**Crystals that contain phosphorus: band gaps**

Quantum ESPRESSO 7.5 was used to calculate band gaps at the PBE+D3(BJ) level for 8 crystals that contain phosphorus, and the table reports the values obtained. Structures used in these calculations had been relaxed with PBE. Mean atomic mass is listed for reference. It is determined by the formula and not by the calculations.

```
crystal    structure  band gap (eV)  mean atomic mass (u)
In5Sb4P          R3m          0.000                   109
K4ZnP2          R-3m          0.947                    41
AlGaIn2P4         Pm          0.861                    56
In4SbAs2P         Pm          0.000                    95
Ga4SbAs2P         Pm          0.000                    73
GaAlP2           R3m          1.620                    40
In5AsP3N          Cm          0.000                    76
Al4SbAs2P         Pm          0.691                    51
```

Crystals with a higher mean atomic mass mostly have a smaller band gap. Compare AlGaIn2P4 (mean atomic mass 56 u, band gap 0.861 eV) with Al4SbAs2P (mean atomic mass 51 u, band gap 0.691 eV). Here the crystal with the higher mean atomic mass has the larger band gap. Of the crystals in the table, 3 contain aluminium. Their mean band gap is 1.057 eV, compared with 0.189 eV for the others.